Calculated distance to the site's neighbours and change in volume per atom of tantalum-doped crystals

This table holds calculated distance to the site's neighbours and change in volume per atom for 21 tantalum-doped crystals, obtained with PET-MAD-S 1.6 in UPET.

| crystal | crystal structure | defect | mean distance to neighbours (Å) | change in volume (%) |
|---|---|---|---|---|
| VC | rock salt | Ta-doped, cell of 32 atoms | 2.1340 | 2.1 |
| SrTiO3 | cubic perovskite | Ta-doped, cell of 40 atoms | 1.9656 | 1.4 |
| RuWO5 | Pmma | Ta-doped, cell of 28 atoms | 1.9644 | 1.2 |
| MoSi2 | P6_222 | Ta-doped, cell of 27 atoms | 2.6273 | 0.8 |
| WMoN2 | P6_3/mmc | Ta-doped, cell of 32 atoms | 2.2555 | 0.5 |
| Na2TiCuS4 | P-6m2 | Ta-doped, cell of 32 atoms | 2.3377 | 0.5 |
| Mo | bcc | Ta-doped, cell of 32 atoms | 2.7650 | 0.3 |
| Hf3TiC4 | Pmmm | Ta-doped, cell of 32 atoms | 2.2597 | 0.3 |
| NbMo2 | CdI2 type | Ta-doped, cell of 27 atoms | 2.9228 | 0.0 |
| Nb3Al | Pm-3n | Ta-doped, cell of 32 atoms | 3.0105 | -0.1 |
| HfNb3Al2C2 | P3m1 | Ta-doped, cell of 32 atoms | 2.1555 | -0.1 |
| Ti3Nb2CN4 | Cm | Ta-doped, cell of 30 atoms | 2.1924 | -0.1 |
| Nb2N | P-31m | Ta-doped, cell of 27 atoms | 2.1521 | -0.1 |
| Nb3CN2 | P-6m2 | Ta-doped, cell of 24 atoms | 2.2149 | -0.1 |
| Au | bcc | Ta-doped, cell of 32 atoms | 2.8099 | -0.3 |
| Sc4InN3 | P6_3/mmc | Ta-doped, cell of 48 atoms | 2.1051 | -0.6 |
| HfNbC2 | P4/mmm | Ta-doped, cell of 32 atoms | 2.2319 | -0.7 |
| HfTiCN | R3m | Ta-doped, cell of 28 atoms | 2.2246 | -0.9 |
| Hf2S | P6_3/mmc | Ta-doped, cell of 24 atoms | 2.6103 | -1.1 |
| ScAl | CsCl type | Ta-doped, cell of 32 atoms | 2.8376 | -1.4 |
| ZrHfC | Pmn2_1 | Ta-doped, cell of 24 atoms | 2.1971 | -1.4 |

No clear relation between change in volume per atom and distance to the site's neighbours showed up in this table.